Below are 7 fluorine-doped crystals that contain oxygen. For each one, VASP calculations at the r2SCAN level give the maximum atomic spin moment, maximum gap near the Fermi level, distance to the site's neighbours and substitution energy shown.

| crystal | crystal structure | defect | max. spin moment of an atom (μB) | max. gap near the Fermi level (eV) | mean distance to neighbours (Å) | substitution energy (eV) |
|---|---|---|---|---|---|---|
| Cs3TaO8 | I-42m | F-doped, cell of 24 atoms | 0.426 | 2.020 | 2.02 | -2.736 |
| NaNO2 | Imm2 | F-doped, cell of 32 atoms | 0.489 | 1.552 | 1.95 | -0.489 |
| LiNO3 | R-3c | F-doped, cell of 30 atoms | 0.344 | 1.803 | 1.84 | -0.050 |
| Zr3TiO8 | I-42m | F-doped, cell of 24 atoms | 0.453 | 3.387 | 2.27 | 0.330 |
| Na2MoO4 | spinel | F-doped, cell of 28 atoms | 0.715 | 3.117 | 2.04 | 0.571 |
| YScO3 | R32 | F-doped, cell of 30 atoms | 0.180 | 4.723 | 2.38 | 1.546 |
| Li3PO4 | Pmn2_1 | F-doped, cell of 32 atoms | 0.292 | 2.301 | 1.78 | 1.908 |

F-doped YScO3 has the largest distance to the site's neighbours in the table, 2.38 Å, and F-doped Li3PO4 has the smallest, 1.78 Å. You can see a tendency for the maximum gap near the Fermi level to be larger where the distance to the site's neighbours is larger. Compare F-doped NaNO2 and F-doped Li3PO4: the distance to the site's neighbours is 1.95 Å for F-doped NaNO2 and 1.78 Å for F-doped Li3PO4, while the maximum gap near the Fermi level is 1.552 eV and 2.301 eV. So F-doped NaNO2 has the larger distance to the site's neighbours but a smaller maximum gap near the Fermi level.

We treat the defects as neutral and take the pure elements as the source and sink for added or removed atoms.